Listed are 11 point defects in crystals that contain nitrogen with their distance to the site's neighbours and change in volume per atom, each calculated with SevenNet-l3i5 in SevenNet.

```
crystal   crystal structure                      defect  mean distance to neighbours (Å)  change in volume (%)
TaW2CN2                  Cm                       25% P                            2.361                  7.18
Ga6PN5                   Cm  Se-doped, cell of 24 atoms                            2.408                  7.37
Ti2CN                  R-3m   S-doped, cell of 28 atoms                            2.313                  3.24
Ca2NCl                P-3m1   O-doped, cell of 36 atoms                            2.483                 -0.56
ScAlN2                 P3m1   S-doped, cell of 36 atoms                            2.451                  2.88
TiN               rock salt  Si-doped, cell of 54 atoms                            1.948                 -0.56
AlGa5N6                  Cm   P-doped, cell of 36 atoms                            2.201                  3.39
YSc4GaN6               P2/m   C-doped, cell of 24 atoms                            2.287                  1.20
Zr4CN3                 R-3m                    6.25% Hf                            2.258                 -0.31
Nb4N5                  I4/m   O-doped, cell of 36 atoms                            2.288                  0.45
B3PC6N2                  P1   S-doped, cell of 48 atoms                            1.817                  2.73
```

Across these crystals, the distance to the site's neighbours gives no clear indication of the change in volume per atom. The distance to the site's neighbours of O-doped Ca2NCl, 2.483 Å, is the largest in the table, and that of S-doped B3PC6N2, 1.817 Å, is the smallest.